We report the distance to the site's neighbours and change in volume per atom of 7 point defects in crystals that contain tantalum. All values were obtained from PET-OMat-S calculations performed with UPET.

```
crystal    crystal structure                      defect  mean distance to neighbours (Å)  change in volume (%)
TaAlCoRu                P4mm  Au-doped, cell of 32 atoms                             2.90                 0.958
TaAlCo2               P4/mmm                       25% V                             2.67                -2.069
Ta4AlC3             P6_3/mmc                    12.5% Ti                             2.21                -0.900
LiTa2AgO6                 R3  Sb-doped, cell of 40 atoms                             2.02                -0.290
MgTiTa2O8                 P2  Nb-doped, cell of 24 atoms                             2.02                 0.239
TaNbCo4                F-43m  Mo-doped, cell of 24 atoms                             2.79                -0.631
TaSi2                 P6_422  Nb-doped, cell of 27 atoms                             2.71                 0.055
```

Averaged over the 3 crystals that contain cobalt, the distance to the site's neighbours is 2.79 Å. The other crystals average 2.24 Å. For the crystals listed, the distance to the site's neighbours shows no evident dependence on the change in volume per atom.